## Computed mean nearest-neighbour distance and density for crystals that contain zinc

Using LAMMPS 22 Jul 2025 with Stillinger-Weber, the mean nearest-neighbour distance and density were computed for 8 crystals that contain zinc. The table below summarises the results. The mean atomic mass given in the table was not a result of the calculations but followed from the chemical formula.

| crystal | structure | mean atomic mass (u) | mean nearest-neighbour distance (Å) | density (g/cm³) |
|---|---|---|---|---|
| ZnHg3Te3S | Pmm2 | 135.25 | 2.5975 | 7.487 |
| Zn2Cd2Te3S | Pm | 96.30 | 2.5773 | 5.615 |
| ZnCd2Te2S | P3m1 | 96.24 | 2.6010 | 5.534 |
| Zn2CdTe2Se | Cm | 96.22 | 2.5602 | 5.696 |
| ZnCd3Se4 | Pmc2_1 | 89.81 | 2.5398 | 5.654 |
| ZnHgS2 | P-4m2 | 82.52 | 2.4015 | 6.143 |
| Zn2HgS3 | I2_12_12_1 | 71.25 | 2.4647 | 5.824 |
| Zn3HgS4 | P6_3mc | 65.62 | 2.3711 | 5.171 |

Crystals with a higher mean atomic mass tended to have a larger mean nearest-neighbour distance as well. Compared with ZnCd2Te2S, ZnHg3Te3S had a higher mean atomic mass, 135.25 u against 96.24 u, and yet a smaller mean nearest-neighbour distance, 2.5975 Å against 2.6010 Å, contrary to the tendency. The mean nearest-neighbour distance ranged from 2.3711 Å for Zn3HgS4 to 2.6010 Å for ZnCd2Te2S.